**Computed degree of spin polarisation near the Fermi level and net spin moment per atom of crystals of four elements**

Given below: degree of spin polarisation near the Fermi level and net spin moment per atom of 10 crystals of four elements. All values were calculated with PW91, using SIESTA 5.4.2.

| crystal | structure | degree of spin polarisation (%) | net moment per atom (μB) |
|---|---|---|---|
| ZnCrFeNi | P4mm | 23 | 1.7 |
| Fe2Co2NiPd3 | P2/m | 70 | 1.4 |
| MnNiPdPt | Pmmm | 21 | 1.2 |
| MnCoNi5Pd | Pmm2 | 58 | 1.1 |
| CrFeNiCu | P4mm | 17 | 0.7 |
| Sr2MnFeO6 | P4/mmm | 46 | 0.7 |
| MnCoCu5Pd | Pmm2 | 48 | 0.7 |
| Li2MnCoO4 | I-4m2 | 20 | 0.6 |
| Sr2NbRuO6 | P4/mmm | 43 | 0.1 |
| Sr2TiMoS6 | I4/m | 30 | 0.1 |

The net spin moment per atom does not follow the degree of spin polarisation near the Fermi level in any clear way.